# Transverse speed of sound, elastic constant C33, minimum optical phonon frequency and density of states near the Fermi level of crystals of three elements

The following table contains calculated transverse speed of sound, elastic constant C33, minimum optical phonon frequency and density of states near the Fermi level for 10 crystals of three elements. The calculations used PBE as implemented in VASP 6.6.1.

```
crystal   structure  transverse speed of sound (km/s)  C33 (GPa)  min. optical phonon at Γ (cm⁻¹)  DOS within 0.2 eV of the Fermi level (states/eV per atom)
WSiGe          I4mm                              3.78        415                           177.15                                                        0.2
InBiN2       P4/mmm                              2.74        237                           -87.65                                                        0.2
Al3NiCu2      P-3m1                              2.98        267                           106.63                                                        0.2
Ta6CN2         P312                              3.15        488                           118.68                                                        0.3
AlWBi          I4mm                              2.61        162                           112.99                                                        0.3
NaScPd2      P4/mmm                              1.91         62                            84.57                                                        0.4
TiMoN2     P6_3/mmc                              5.35        741                           125.97                                                        0.6
AlWN2          P3m1                              3.43        551                           174.10                                                        0.7
TiTaCo2      P4/mmm                              2.60        308                           114.29                                                        0.9
TiAl2Co2     I4/mmm                              3.52        165                           157.57                                                        0.9
```

Crystals with a higher transverse speed of sound generally have a higher minimum optical phonon frequency as well. Although InBiN2 has a higher transverse speed of sound than TiTaCo2 (2.74 km/s and 2.60 km/s), its minimum optical phonon frequency of -87.65 cm⁻¹ is lower than the 114.29 cm⁻¹ of TiTaCo2. The 3 crystals in the table that contain titanium differ in mean transverse speed of sound from the others: 3.82 km/s compared with 2.94 km/s. The highest and lowest values of the transverse speed of sound are those of TiMoN2 (5.35 km/s) and NaScPd2 (1.91 km/s). Imaginary phonon frequencies are listed in the table as negative numbers. Their presence shows that the structure, as given, is not stable.